Set: 15 crystals that contain bromine. Quantities: band gaps. Source: revPBE calculations in GPAW. Geometry relaxation was done separately, using PBE. The mean atomic mass was not computed in these runs. It is set by the composition.

| crystal | structure | band gap (eV) | mean atomic mass (u) |
|---|---|---|---|
| Cs2AlCuBr6 | P4/mmm | 0.000 | 83.58 |
| CuBr | zinc blende | 0.248 | 71.72 |
| NaInBr4 | R-3m | 0.709 | 76.24 |
| Ag2BrCl | R-3m | 0.871 | 82.77 |
| Cs2SnPbBr6 | P4/mmm | 1.121 | 107.12 |
| In2BrCl | P4/mmm | 1.184 | 86.25 |
| K2SnBr6 | P4/mnc | 1.625 | 75.15 |
| Tl2BrCl | P4/mmm | 2.126 | 131.03 |
| CsTl3Pb4Br12 | Pm | 2.767 | 126.68 |
| TlPbBr3 | Pnma | 2.795 | 130.26 |
| Cs3TlPb4Br12 | Pm | 2.893 | 119.54 |
| CsPbBr3 | Pnma | 2.968 | 115.96 |
| Na2BrCl | P4/mmm | 3.303 | 40.33 |
| K2BrCl | P4/mmm | 4.314 | 48.39 |
| Cs2BrCl | P4/mmm | 4.680 | 95.29 |

Of all entries, Cs2BrCl shows the largest band gap, 4.680 eV. At the other end is Cs2AlCuBr6, with 0.000 eV. The mean atomic mass gives no useful guide to the band gap for these crystals.

Band gaps calculated with revPBE are usually smaller than measured ones.